The mean nearest-neighbour distance, density and maximum zone-centre phonon frequency without LO shift of 9 crystals that contain chromium in this table come from MACE-MPA-0 calculations in MACE. The atomic mass column is taken from the chemical formula alone.

| crystal | mean atomic mass (u) | mean nearest-neighbour distance (Å) | density (g/cm³) | max. phonon at Γ, no LO shift (cm⁻¹) |
|---|---|---|---|---|
| Ta3CrN4 (R-3m) | 81 | 2.1478 | 13.2 | 540.4 |
| TaNb2CrN4 (R-3m) | 59 | 2.1493 | 9.5 | 501.4 |
| CrAlWC (P6_3mc) | 69 | 2.1818 | 9.2 | 528.6 |
| CrMoN (P4/nmm) | 54 | 2.0161 | 8.3 | 517.4 |
| Hf2Ti3CrN6 (P-6) | 53 | 2.0257 | 7.9 | 600.3 |
| CrMoN2 (P6_3/mmc) | 44 | 2.1014 | 7.8 | 598.6 |
| Cr2FeAuO4 (C2/m) | 53 | 2.0075 | 7.2 | 619.5 |
| TiCrAlC (P-3m1) | 35 | 2.1925 | 4.6 | 629.2 |
| CsCrP2Se7 (C2) | 73 | 2.3974 | 3.9 | 397.5 |

Where the maximum zone-centre phonon frequency without LO shift is higher, the mean atomic mass is usually lower. An exception: Ta3CrN4 has a higher maximum zone-centre phonon frequency without LO shift than TaNb2CrN4 (540.4 cm⁻¹ against 501.4 cm⁻¹), while its mean atomic mass is higher (81 u against 59 u). The highest maximum zone-centre phonon frequency without LO shift belongs to TiCrAlC (629.2 cm⁻¹), the lowest to CsCrP2Se7 (397.5 cm⁻¹).